## Table of gap between filled and empty levels and maximum atomic spin moment for point defects in crystals that contain fluorine

The following table holds the gap between filled and empty levels and maximum atomic spin moment of 13 point defects in crystals that contain fluorine. The values come from calculations in GPAW with PBEsol.

```
crystal  crystal structure                                                              defect  gap between filled and empty levels (eV)  max. spin moment of an atom (μB)
YF3              ReO3 type                                          Mn-doped, cell of 32 atoms                                      0.00                             3.658
CaF2              fluorite                                           S-doped, cell of 48 atoms                                      0.00                             0.413
BaSnF6                 R-3                                          Bi-doped, cell of 32 atoms                                      0.00                             0.229
RbMnF3    cubic perovskite                                          Cr-doped, cell of 40 atoms                                      0.11                             4.385
CaPbF4                R-3m  In-doped, −1% biaxial strain in the (0001) plane, cell of 24 atoms                                      0.20                             0.332
Mg3NiF8               P2/m                           F vacancy (site 1 of 4), cell of 23 atoms                                      0.00                             1.415
Rb2NiF6              Fm-3m                                                             16.7% O                                      0.00                             0.476
PbF2                  Pnma                                                            12.5% In                                      0.34                             0.301
LuYF6                Fm-3m                                    Y interstitial, cell of 33 atoms                                      0.69                             0.213
CsMgF3    cubic perovskite                                                              25% In                                      0.00                             0.317
MnFe3F8               Cmmm                   Mn-on-Fe antisite (site 1 of 2), cell of 24 atoms                                      0.04                             4.463
MnNiF4                Cmmm                                 Mn-on-Ni antisite, cell of 24 atoms                                      0.63                             4.391
CsHF2               I4/mcm                                         H vacancy, cell of 31 atoms                                      1.58                             0.377
```

The Mn-on-Fe antisite in MnFe3F8 shows the largest maximum atomic spin moment in the table, 4.463 μB. The smallest maximum atomic spin moment, 0.213 μB, belongs to the Y interstitial in LuYF6. In this set, the gap between filled and empty levels does not follow the maximum atomic spin moment in any clear way. A mean maximum atomic spin moment of 4.413 μB is found for the 3 crystals that contain manganese, compared with 0.773 μB for the rest.